The table lists 17 sulfur-doped crystals that contain nitrogen with their change in volume per atom and distance to the site's neighbours. All values come from PBEsol calculations run in Quantum ESPRESSO.

| crystal | crystal structure | defect | change in volume (%) | mean distance to neighbours (Å) |
|---|---|---|---|---|
| Hf4C3N | Cmmm | S-doped, cell of 32 atoms | 2.684 | 2.45 |
| Hf2CN | P2/m | S-doped, cell of 24 atoms | 3.721 | 2.44 |
| B3AsN2 | P3m1 | S-doped, cell of 24 atoms | −1.654 | 1.98 |
| Zr3Hf2NbN6 | P2/m | S-doped, cell of 24 atoms | 3.921 | 2.46 |
| YN | rock salt | S-doped, cell of 32 atoms | 2.434 | 2.59 |
| Hf3Ge3N8 | R3 | S-doped, cell of 28 atoms | 5.022 | 2.41 |
| Ga3AsN2 | P3m1 | S-doped, cell of 24 atoms | 6.211 | 2.40 |
| ScGa2InN4 | Pm | S-doped, cell of 32 atoms | 4.201 | 2.44 |
| InN | Cmc2_1 | S-doped, −2.25% biaxial strain in the (11-20) plane, cell of 32 atoms | 2.302 | 2.48 |
| Ge2SiN4 | Pm | S-doped, cell of 28 atoms | 4.635 | 2.21 |
| Ti2InN | P6_3/mmc | S-doped, cell of 32 atoms | 2.996 | 2.26 |
| Si2N2O | Cmc2_1 | S-doped, cell of 30 atoms | 2.577 | 2.23 |
| Sc2AlInN4 | I4/mmm | S-doped, cell of 32 atoms | 3.694 | 2.41 |
| TaNbN | P31m | S-doped, cell of 27 atoms | 3.098 | 2.30 |
| TaMoN2 | P-3m1 | S-doped, cell of 36 atoms | 2.425 | 2.33 |
| Nb2N | P-31m | S-doped, cell of 27 atoms | 3.390 | 2.30 |
| AlGa3P2N2 | Pm | S-doped, cell of 32 atoms | 0.109 | 2.36 |

Sorting by change in volume per atom does not sort the distance to the site's neighbours. The two look unrelated in this set of crystals. In the table, S-doped Ga3AsN2 has the largest change in volume per atom. That value is 6.211 %. At the other end sits S-doped B3AsN2, with −1.654 %.